**A look at the density of states near the Fermi level and distance to the site's neighbours of point defects in crystals that contain titanium**

Using the unnamed code and r2SCAN, I worked out the density of states near the Fermi level and distance to the site's neighbours of 11 point defects in crystals that contain titanium. The results are gathered in the table.

```
crystal	crystal structure	defect	DOS within 0.4 eV of the Fermi level (states/eV per atom)	mean distance to neighbours (Å)
Ti5C2N3	C2/m	16.7% B	0.29	2.169
Ti2SnC	P6_3/mmc	12.5% B, +1.6% biaxial strain in the (0001) plane	0.45	2.189
Ti2AlC	P6_3/mmc	Hf-doped, cell of 32 atoms	0.36	2.203
Hf5TiN6	P-3m1	16.7% C	0.29	2.212
Hf3Ti2N5	R-3m	16.7% Zr	0.36	2.280
Na2TiCuS4	P-6m2	25% Cl	0.30	2.374
Ti4Co7Ge6	Im-3m	8.33% Sb	0.78	2.477
TiVSiGe	Pmm2	12.5% In	0.61	2.822
TiCdNi	P-62m	16.7% Au	0.87	2.826
TiTaSi2	P-6m2	Hf-doped, cell of 36 atoms	0.46	2.843
Ti	hcp	Ir-doped, cell of 36 atoms	1.19	2.860
```

Of all the crystals in the table, Ir-doped Ti has the largest distance to the site's neighbours, 2.860 Å. The smallest distance to the site's neighbours, 2.169 Å, belongs to Ti5C2N3 with 16.7% B. I see a general tendency for the distance to the site's neighbours to be larger when the density of states near the Fermi level is higher. It is a tendency, not a law. The tendency does not hold for Ti2SnC with 12.5% B compared with Na2TiCuS4 with 25% Cl. Although the density of states near the Fermi level of Ti2SnC with 12.5% B is higher (0.45 states/eV per atom against 0.30 states/eV per atom), its distance to the site's neighbours, 2.189 Å, is smaller than the 2.374 Å of Na2TiCuS4 with 25% Cl. Likewise, Ti4Co7Ge6 with 8.33% Sb has a higher density of states near the Fermi level than Hf-doped TiTaSi2 (0.78 states/eV per atom and 0.46 states/eV per atom), while the distance to the site's neighbours of Ti4Co7Ge6 with 8.33% Sb, 2.477 Å, is smaller than the 2.843 Å of Hf-doped TiTaSi2. If I separate the 3 crystals that contain carbon from the others, their mean distance to the site's neighbours comes to 2.187 Å, compared with 2.587 Å.